**Overview of crystals that contain magnesium with calculated elastic constant C13 and Debye temperature**

This table gives calculated values, not measured ones: the elastic constant C13 and Debye temperature of 14 crystals that contain magnesium, obtained with SevenNet-l3i5+D3(BJ) in SevenNet.

| crystal | structure | C13 (GPa) | elastic Debye temperature (K) |
|---|---|---|---|
| Mg2TiSiO6 | R3 | 95.57 | 771 |
| Mg4ZnO5 | R-3m | 81.28 | 737 |
| MgTi2NiO6 | R3 | 106.13 | 622 |
| Mg2AlGa3O8 | R-3m | 98.50 | 614 |
| Mg2GeO4 | P-3m1 | 63.26 | 600 |
| MgScGaO4 | R3m | 110.24 | 571 |
| Li2MgSb2O7 | I4/mmm | 58.02 | 559 |
| MgCdSn2O6 | R3 | 82.23 | 437 |
| Mg7Se2S5 | I-4m2 | 50.24 | 305 |
| CaMg2Sb2 | P-3m1 | 28.12 | 248 |
| Mg3Cd3Se5S | P3m1 | 36.75 | 204 |
| MgHgS2 | P3m1 | 39.09 | 201 |
| Mg2CdHg2S5 | I-4m2 | 50.14 | 194 |
| MgHgTeSe | R3m | 29.62 | 152 |

The table shows a tendency for the elastic constant C13 to increase along with the Debye temperature. Mg4ZnO5 departs from this tendency: its Debye temperature is higher than that of MgScGaO4 (737 K against 571 K), yet its elastic constant C13 is lower (81.28 GPa against 110.24 GPa). Of all entries, Mg2TiSiO6 reaches the highest Debye temperature (771 K), while MgHgTeSe shows the lowest (152 K).